# Results for crystals of space group I4/mcm that contain gold: lattice parameter a and density

The following table gives 7 crystals of space group I4/mcm that contain gold together with their lattice parameter a and density, as obtained from SevenNet-0 calculations run in SevenNet 0.13.0.

```
crystal	a (Å)	density (g/cm³)
CuAu2	6.233	15.52
Au2Sn	5.664	12.93
Na2Au	7.430	5.18
AgAu2	6.471	14.60
Tl2Au	7.517	12.50
KAuF4	6.209	4.64
AlAu2	5.630	12.50
```

In this table the density and the lattice parameter a show no clear relation to each other. Tl2Au stands out with the largest lattice parameter a in the table (7.517 Å), while the smallest lattice parameter a belongs to AlAu2 (5.630 Å).